Linear thermal expansion coefficient at 300 K, band gap and Grüneisen parameter of crystals that contain magnesium

The table below covers 6 crystals that contain magnesium and gives the linear thermal expansion coefficient at 300 K, band gap and Grüneisen parameter of each. PBEsol calculations in VASP 6.6.1 supply every value.

| crystal | linear thermal expansion at 300 K (×10⁻⁶/K) | band gap (eV) | Grüneisen parameter at 300 K |
|---|---|---|---|
| MgZn3S4 (P-43m) | 5.9 | 2.3 | 0.693 |
| MgPb2Se3 (P-3m1) | 17.9 | 0.3 | 1.949 |
| LiMgAs (half-Heusler) | 15.3 | 1.3 | 1.182 |
| Mg5Al3 (Amm2) | 22.6 | 0.0 | 1.744 |
| MgHg (CsCl type) | 25.3 | 0.0 | 2.148 |
| MgInAg2 (Heusler) | 22.9 | 0.0 | 2.613 |

Crystals with a larger linear thermal expansion coefficient at 300 K mostly have a smaller band gap.

Measured band gaps are usually larger than those that PBEsol gives.